### Density, formation energy, volume per atom and Fermi velocity of crystals that contain tantalum

Each row gives the calculated density, formation energy, volume per atom and Fermi velocity of one of 8 crystals that contain tantalum (revTPSS, VASP).

| crystal | density (g/cm³) | formation energy (eV/atom) | volume per atom (Å³) | mean Fermi velocity (×10⁵ m/s) |
|---|---|---|---|---|
| TaWN2 (P-6m2) | 15.515 | -0.62 | 10.5 | 5.499 |
| TaWC2 (Pmm2) | 14.901 | -0.27 | 10.8 | 3.754 |
| HfTaC (P3m1) | 14.011 | -0.69 | 14.7 | 3.064 |
| TaMoN2 (P-6m2) | 12.089 | -0.73 | 10.5 | 4.757 |
| HfTaSiC (R3m) | 11.444 | -0.65 | 14.5 | 4.665 |
| TaVC (P3m1) | 11.006 | -0.58 | 12.3 | 2.703 |
| ZrTaC (P3m1) | 10.434 | -0.64 | 15.1 | 2.890 |
| TiTaCN (R3m) | 10.191 | -1.20 | 10.4 | 6.780 |

- ZrTaC has the largest volume per atom in the table, 15.1 Å³, and TiTaCN the smallest, 10.4 Å³.
- The Fermi velocity mostly falls as the volume per atom rises: a larger volume per atom tends to come with a lower Fermi velocity.
- HfTaC goes against this: its volume per atom is larger than that of TaVC (14.7 Å³ against 12.3 Å³), yet its Fermi velocity is higher (3.064 ×10⁵ m/s against 2.703 ×10⁵ m/s).